# Young's modulus, bulk modulus, elastic constant C11 and elastic constant C44 across crystals that contain oxygen

Below are 13 crystals that contain oxygen. For each one, the table gives Young's modulus, bulk modulus, elastic constant C11 and elastic constant C44. The values come from HSE06 calculations in VASP 6.6.1.

<table>
<tr><th>crystal</th><th>structure</th><th>Young's modulus (GPa)</th><th>bulk modulus (GPa)</th><th>C11 (GPa)</th><th>C44 (GPa)</th></tr>
<tr><td>NaTaO3</td><td>cubic perovskite</td><td>314.33</td><td>218.42</td><td>495</td><td>88</td></tr>
<tr><td>CaSiO3</td><td>cubic perovskite</td><td>415.07</td><td>246.89</td><td>395</td><td>227</td></tr>
<tr><td>SiGeSn2O8</td><td>I-4m2</td><td>231.47</td><td>219.37</td><td>380</td><td>74</td></tr>
<tr><td>SrTiO3</td><td>cubic perovskite</td><td>307.55</td><td>192.82</td><td>356</td><td>126</td></tr>
<tr><td>SrSnO3</td><td>cubic perovskite</td><td>249.36</td><td>166.16</td><td>318</td><td>91</td></tr>
<tr><td>Sr2YFeO6</td><td>Fm-3m</td><td>186.01</td><td>151.12</td><td>298</td><td>54</td></tr>
<tr><td>NbAlPb2O6</td><td>Fm-3m</td><td>251.82</td><td>189.70</td><td>290</td><td>118</td></tr>
<tr><td>GaBiTeO6</td><td>P312</td><td>181.06</td><td>152.26</td><td>281</td><td>76</td></tr>
<tr><td>Ba2TiPbO6</td><td>Fm-3m</td><td>228.63</td><td>155.31</td><td>274</td><td>93</td></tr>
<tr><td>Al4CN2O</td><td>I-42m</td><td>275.03</td><td>189.64</td><td>258</td><td>161</td></tr>
<tr><td>MgGa2O4</td><td>spinel</td><td>223.96</td><td>188.54</td><td>256</td><td>123</td></tr>
<tr><td>ZnO</td><td>wurtzite</td><td>126.42</td><td>144.75</td><td>213</td><td>42</td></tr>
<tr><td>Bi2O3</td><td>P-3m1</td><td>78.52</td><td>130.95</td><td>199</td><td>42</td></tr>
</table>

Compare bulk modulus and Young's modulus. In most cases, the crystal with the higher bulk modulus also has the higher Young's modulus. SiGeSn2O8 and Al4CN2O are one exception. The bulk modulus of SiGeSn2O8 is higher (219.37 GPa against 189.64 GPa). But its Young's modulus is lower (231.47 GPa against 275.03 GPa). CaSiO3 has the highest bulk modulus, at 246.89 GPa. Bi2O3 has the lowest, at 130.95 GPa.